**Table of longitudinal speed of sound, Debye temperature, mean nearest-neighbour distance and shear modulus for crystals that contain nitrogen**

The following table reports calculated longitudinal speed of sound, Debye temperature, mean nearest-neighbour distance and shear modulus for 9 crystals that contain nitrogen. The calculations were made with PBEsol, and the unnamed code was used throughout.

```
crystal    structure  longitudinal speed of sound (km/s)  elastic Debye temperature (K)  mean nearest-neighbour distance (Å)  shear modulus (GPa)
ZrHf3N4        P-6m2                                6.42                         549.12                               2.2546                173.7
MgZn2C3N6       C2/m                                6.58                         441.47                               1.4660                 29.9
Ta2VN3           R32                                7.38                         678.50                               2.1546                248.4
YAlN2           C2/m                                7.38                         631.26                               2.0457                 95.5
NbCrN2         Fd-3m                                7.81                         626.10                               2.0849                119.4
ZrMo3N4        P-3m1                                8.48                         758.22                               2.1696                219.4
MoN           P6_3mc                                8.54                         772.81                               2.1331                233.7
ScAl3N4        P-43m                                9.34                         725.52                               1.9334                 79.7
TiV2CN2        P-6m2                                9.85                         927.36                               2.0802                200.1
```

The values of mean nearest-neighbour distance lie between 1.4660 Å, found for MgZn2C3N6, and 2.2546 Å, found for ZrHf3N4. As a rule, the shear modulus and the mean nearest-neighbour distance rise together in this table, although individual crystals may depart from this. Compare MoN and ZrHf3N4: the shear modulus is higher for MoN (233.7 GPa against 173.7 GPa), whereas the mean nearest-neighbour distance of MoN is smaller (2.1331 Å against 2.2546 Å). This does not follow the tendency.